Below are the distance to the site's neighbours and change in volume per atom of 15 mercury-doped crystals. All values come from calculations with Stillinger-Weber in LAMMPS.

| crystal | crystal structure | defect | mean distance to neighbours (Å) | change in volume (%) |
|---|---|---|---|---|
| Cd2SeS | P3m1 | Hg-doped, −2.4% biaxial strain in the (0001) plane, cell of 36 atoms | 2.5805 | 0.1 |
| ZnSe | zinc blende | Hg-doped, cell of 54 atoms | 2.5882 | 0.8 |
| CdS | I-4m2 | Hg-doped, +2% biaxial strain in the (001) plane, cell of 32 atoms | 2.5704 | −0.1 |
| CdTe | wurtzite | Hg-doped, cell of 36 atoms | 2.7996 | 0.0 |
| ZnS | P6_3mc | Hg-doped, cell of 32 atoms | 2.4898 | 2.0 |
| Cd4TeSe2S | P3m1 | Hg-doped, cell of 32 atoms | 2.6132 | 0.1 |
| Zn3CdS4 | P-43m | Hg-doped, cell of 32 atoms | 2.5090 | 1.3 |
| ZnCd2Te3 | P3m1 | Hg-doped, cell of 24 atoms | 2.7771 | −0.1 |
| CdSe | wurtzite | Hg-doped, cell of 36 atoms | 2.6300 | 0.1 |
| Cd2TeSe | R3m | Hg-doped, cell of 28 atoms | 2.7185 | −0.1 |
| Zn2Cd2SeS3 | P3m1 | Hg-doped, cell of 32 atoms | 2.5345 | 1.6 |
| Zn2CdS3 | R3 | Hg-doped, cell of 24 atoms | 2.4983 | 1.8 |
| ZnTe | zinc blende | Hg-doped, cell of 32 atoms | 2.7646 | 1.1 |
| Zn4SeS3 | R3m | Hg-doped, cell of 32 atoms | 2.5014 | 1.7 |
| Zn5SeS4 | I-4 | Hg-doped, cell of 30 atoms | 2.5089 | 1.6 |

The distance to the site's neighbours ranges from 2.4898 Å for Hg-doped ZnS to 2.7996 Å for Hg-doped CdTe. On the whole, the change in volume per atom and the distance to the site's neighbours move in opposite directions: where the change in volume per atom is larger, the distance to the site's neighbours is mostly smaller.

An exception can be seen in Hg-doped ZnTe and Hg-doped CdS. With a change in volume per atom of 1.1 % against −0.1 %, Hg-doped ZnTe has the larger change in volume per atom, and still its distance to the site's neighbours is larger: 2.7646 Å against 2.5704 Å for Hg-doped CdS. Averaged over the 5 crystals that contain tellurium, the distance to the site's neighbours comes to 2.7346 Å, compared with 2.5411 Å for the rest.